Exercise: net spin moments per atom across crystals that contain sodium

Using FLEUR with PBE, net spin moments per atom were computed for 16 crystals that contain sodium, and these values make up the table below. Structural relaxation was not part of these runs: it had been done before with PBEsol. Keep in mind that the mean atomic mass follows from the formula alone.

```
crystal             mean atomic mass (u)  net moment per atom (μB)
NaVO2 (C2/m)                          26                      0.00
NaNiO2 (P6_3/mmc)                     28                      0.00
NaMo2O4 (I4_1/amd)                    40                      0.00
Na2CuO2 (P-3m1)                       28                      0.00
NaRuO2 (R-3m)                         39                      0.25
NaNiO2 (R-3m)                         28                      0.25
Na2NiO2 (P-3m1)                       27                      0.26
NaVSe2 (R-3m)                         58                      0.50
NaVS2 (R-3m)                          35                      0.50
Na2NdBiSb (P4/nmm)                   104                      0.71
Na2Mn2SbAs (P4mm)                     59                      0.72
NaCrSe2 (R-3m)                        58                      0.75
NaCrS2 (R-3m)                         35                      0.75
NaNdMgHg (F-43m)                      98                      1.03
Na2Mn2BiAs (P4mm)                     73                      1.24
NaGdSeS (R3m)                         73                      1.75
```

Splitting the table helps. For the 7 crystals that contain oxygen, the mean net spin moment per atom is 0.11 μB, and for the remaining ones it is 0.88 μB. If the rows are compared pairwise, the one with the higher mean atomic mass usually also has the larger net spin moment per atom. NaMo2O4 runs against this trend. Its mean atomic mass is higher than that of Na2NiO2 (40 u against 27 u), yet its net spin moment per atom is smaller (0.00 μB against 0.26 μB). Likewise, compare NaVSe2 with NaCrS2. The mean atomic mass of NaVSe2 is higher (58 u versus 35 u), and still its net spin moment per atom of 0.50 μB is smaller than that of NaCrS2, which is 0.75 μB.